## Crystals of two elements compared by elastic constant C13, shear modulus and lattice thermal conductivity at 300 K

Below are elastic constant C13, shear modulus and lattice thermal conductivity at 300 K for 6 crystals of two elements. All values come from PET-MAD-S 1.6+D3(BJ) calculations run in UPET 0.3.1.

```
crystal            C13 (GPa)  shear modulus (GPa)  lattice thermal conductivity at 300 K (W/(m K))
SnSe2 (CdI2 type)       14.6                19.33                                                5
SnS2 (CdI2 type)        12.9                22.77                                               10
HfS2 (CdI2 type)         9.5                23.66                                               12
InP (wurtzite)          37.4                29.55                                               66
GaP (wurtzite)          34.5                51.10                                              108
PdO2 (CdI2 type)        42.3                46.35                                              135
```

PdO2 and HfS2 mark the two ends of the range in elastic constant C13, with 42.3 GPa and 9.5 GPa. In general, the elastic constant C13 increases with the lattice thermal conductivity at 300 K, though not in every case. Compare HfS2 and SnSe2. With 12 W/(m K), the lattice thermal conductivity at 300 K of HfS2 is higher than the 5 W/(m K) of SnSe2, yet its elastic constant C13, 9.5 GPa, is lower than 14.6 GPa.